# Table of band gap and surface energy for films that contain fluorine

Calculations with PBEsol in FLEUR MaX-R8.1 were carried out for 11 films that contain fluorine, and the resulting band gap and surface energy are collected in the table.

```
crystal	crystal structure	film	band gap (eV)	surface energy (J/m²)
SrF2(111)	fluorite	16.6 Å	6.56	0.4
MgF2(100)	rutile	11.6 Å	6.49	0.7
SrCaF4(11-20)	R-3m	7.9 Å	5.86	0.6
BaCaF4(11-20)	R-3m	10.3 Å	5.76	0.4
KF(001)	rock salt	15.9 Å	5.64	0.2
BaIF(100)	P4/nmm	13.8 Å	3.80	0.4
LaH2F(11-20)	P6/mmm	4.1 Å	3.05	0.5
BaCdAsF(100)	P4/nmm	13.1 Å	0.98	0.7
Ag2F(11-20)	CdI2 type	7.4 Å	0.00	0.8
EuF2(111)	fluorite	10.0 Å	0.00	0.4
TiOF(0001)	R-3m	17.3 Å	0.00	0.2
```

No consistent tendency linking surface energy to band gap can be made out from these data.